# Calculated bulk modulus and lattice parameter c of crystals of space group I-42m

Each row of the table is one of 16 crystals of space group I-42m. The columns give bulk modulus and lattice parameter c, calculated with PET-MAD-S 1.6+D3(BJ) and the program UPET 0.3.1.

| crystal | bulk modulus (GPa) | c (Å) |
|---|---|---|
| Li2AgPSe4 | 38.09 | 10.60 |
| CdAg2SnTe4 | 43.32 | 13.03 |
| AlCd2AgTe4 | 43.96 | 12.51 |
| AlAgHg2Te4 | 45.03 | 12.51 |
| AlGaIn2Sb4 | 46.79 | 12.69 |
| Li2GaInS4 | 48.36 | 11.33 |
| AlCd2AgSe4 | 54.03 | 11.47 |
| GaCd2AgS4 | 64.15 | 10.89 |
| Cu2AgPSe4 | 64.53 | 10.29 |
| AlCd2AgS4 | 65.11 | 10.87 |
| CdCu2SiSe4 | 66.62 | 10.79 |
| GaCd2CuS4 | 70.64 | 11.23 |
| Cu2HgSiS4 | 78.74 | 10.20 |
| Zn2GaCuS4 | 79.02 | 10.57 |
| Be2GaCuS4 | 91.52 | 10.14 |
| Al2GaBN4 | 227.76 | 8.29 |

The lattice parameter c and the bulk modulus are roughly opposed here. A larger lattice parameter c generally comes with a lower bulk modulus. An example against the trend is AlCd2AgSe4 compared with Li2AgPSe4. With 11.47 Å against 10.60 Å, AlCd2AgSe4 has the larger lattice parameter c. Its bulk modulus, however, is higher: 54.03 GPa against 38.09 GPa. Next, compare GaCd2CuS4 with Cu2AgPSe4. This comparison also goes against the tendency. The lattice parameter c is 11.23 Å for GaCd2CuS4 and 10.29 Å for Cu2AgPSe4, so the lattice parameter c of GaCd2CuS4 is larger. The bulk modulus is 70.64 GPa for GaCd2CuS4 and 64.53 GPa for Cu2AgPSe4. Thus the bulk modulus of GaCd2CuS4 is higher than that of Cu2AgPSe4. Take AlCd2AgS4 65.11 GPa, AlCd2AgSe4 54.03 GPa, AlCd2AgTe4 43.96 GPa. From one member to the next, a single element is replaced by the one below it in its group. Each step decreases the bulk modulus. The bulk modulus ranges from 38.09 GPa for Li2AgPSe4 to 227.76 GPa for Al2GaBN4. So Al2GaBN4 has the highest value, and Li2AgPSe4 has the lowest.